Computed densities of states near the Fermi level of crystals of space group P4/mmm

We calculated densities of states near the Fermi level for 10 crystals of space group P4/mmm with WC in GPAW, and the results are collected in the table below. We did not relax the structures in this step. That had already been done with PBE. Mean atomic mass is listed for reference only. It comes from the formula, not from the calculations.

```json
[
  {"crystal": "CaMgZr2P4", "mean atomic mass (u)": 46, "DOS within 0.2 eV of the Fermi level (states/eV per atom)": 0.27},
  {"crystal": "LaTiSO2", "mean atomic mass (u)": 50, "DOS within 0.2 eV of the Fermi level (states/eV per atom)": 0.39},
  {"crystal": "LaTiSeO2", "mean atomic mass (u)": 60, "DOS within 0.2 eV of the Fermi level (states/eV per atom)": 0.39},
  {"crystal": "ScGa5Co", "mean atomic mass (u)": 65, "DOS within 0.2 eV of the Fermi level (states/eV per atom)": 0.30},
  {"crystal": "TiGa5Co", "mean atomic mass (u)": 65, "DOS within 0.2 eV of the Fermi level (states/eV per atom)": 0.44},
  {"crystal": "LaTiTeO2", "mean atomic mass (u)": 69, "DOS within 0.2 eV of the Fermi level (states/eV per atom)": 0.44},
  {"crystal": "Sr2TiBiSe6", "mean atomic mass (u)": 91, "DOS within 0.2 eV of the Fermi level (states/eV per atom)": 0.48},
  {"crystal": "MnFe2Pt3", "mean atomic mass (u)": 125, "DOS within 0.2 eV of the Fermi level (states/eV per atom)": 0.72},
  {"crystal": "ZnPb3Te2S2", "mean atomic mass (u)": 126, "DOS within 0.2 eV of the Fermi level (states/eV per atom)": 0.25},
  {"crystal": "HgPb3Te2S2", "mean atomic mass (u)": 143, "DOS within 0.2 eV of the Fermi level (states/eV per atom)": 0.33}
]
```

Knowing the mean atomic mass of a crystal here tells you little about its density of states near the Fermi level.